The table lists the density of states near the Fermi level, net spin moment per atom and work function of 6 films with (110) faces, calculated with PBEsol in VASP 6.6.1.

| crystal | crystal structure | film | DOS within 0.2 eV of the Fermi level (states/eV per atom) | net moment per atom (μB) | work function (eV) |
|---|---|---|---|---|---|
| CoCu2(110) | C2/m | 7.1 Å | 0.95 | 0.55 | 4.310 |
| CoNiCu(110) | I4mm | 8.7 Å | 1.02 | 0.78 | 4.827 |
| FeRh(110) | – | 10 Å, Fe at the surface | 0.91 | 2.09 | 4.914 |
| CoPt2Mo(110) | – | 8 Å, Mo at the surface | 0.99 | 0.22 | 5.028 |
| Fe2Co3Ni(110) | Pmm2 | 8.1 Å | 1.12 | 1.80 | 5.099 |
| CoNiPdPt(110) | P4mm | 5.6 Å | 1.49 | 0.90 | 5.161 |

- Where the work function is larger, the density of states near the Fermi level is usually higher too.
- FeRh(110) and CoCu2(110) run against this tendency: FeRh(110) has the larger work function (4.914 eV against 4.310 eV), yet its density of states near the Fermi level is lower, 0.91 states/eV per atom against 0.95 states/eV per atom.
- At 5.161 eV, the work function of CoNiPdPt(110) is the largest in the set, and at 4.310 eV, that of CoCu2(110) is the smallest.
- Averaged over the 3 crystals that contain nickel, the work function is 5.029 eV, against 4.751 eV for the rest.